### Calculated mean nearest-neighbour distance and surface energy of films that contain lead

Calculated values of the mean nearest-neighbour distance and surface energy are presented for 9 films that contain lead. The calculations were carried out with the chgnet package at the CHGNet 0.3.0 level.

```
crystal	crystal structure	film	mean nearest-neighbour distance (Å)	surface energy (J/m²)
PbF2(001)	Pnma	7.8 Å	2.383	0.156
GePb(110)	zinc blende	6.8 Å	2.818	0.263
SnPb4Te4Se(100)	Imm2	4.6 Å	2.963	0.131
SrPbTe2(11-20)	R-3m	4.7 Å	3.078	0.226
Sc4CdPb(11-20)	P-6m2	10.0 Å	2.989	0.614
PbS(110)	rock salt	12.7 Å	2.828	0.168
SnPbTeSe(11-20)	R3m	4.4 Å	2.822	0.115
HfAl2PbO6(11-20)	P-3m1	3.5 Å	1.901	0.257
Si4GePb(11-20)	P3m1	6.1 Å	2.408	0.459
```

No clear relationship between the mean nearest-neighbour distance and the surface energy emerges from this table.